**Calculated band gap and effective electron mass for crystals of four elements**

Listed below are the band gap and effective electron mass of 9 crystals of four elements, as calculated with r2SCAN+SOC in the unnamed plane-wave code. All calculations start from structures relaxed beforehand with HSE06.

```
crystal	structure	band gap (eV)	electron mass (mₑ)
GaCdSbSe	R3m	0.36	0.044
Cd4HgTe4Se	Imm2	0.41	0.052
ZnInAsSe	R3m	0.47	0.057
ZnCd4Te4Se	I-4m2	0.84	0.086
Mg2Zn3TeSe4	R3m	0.85	0.149
Mg2Zn2HgSe5	I-4m2	1.29	0.147
Mg2Cd3Te3Se2	Cm	1.47	0.143
Zn4BeTe2Se3	Imm2	1.53	0.143
Cd2SiSnP4	I-4	1.58	0.141
```

Crystals with a larger band gap mostly have a larger effective electron mass as well. This does not hold for Cd2SiSnP4 and Mg2Zn3TeSe4. The band gap of Cd2SiSnP4 is larger (1.58 eV against 0.85 eV), but its effective electron mass of 0.141 mₑ is smaller than the 0.149 mₑ of Mg2Zn3TeSe4. The largest effective electron mass in the table belongs to Mg2Zn3TeSe4, with 0.149 mₑ, and the smallest to GaCdSbSe, with 0.044 mₑ.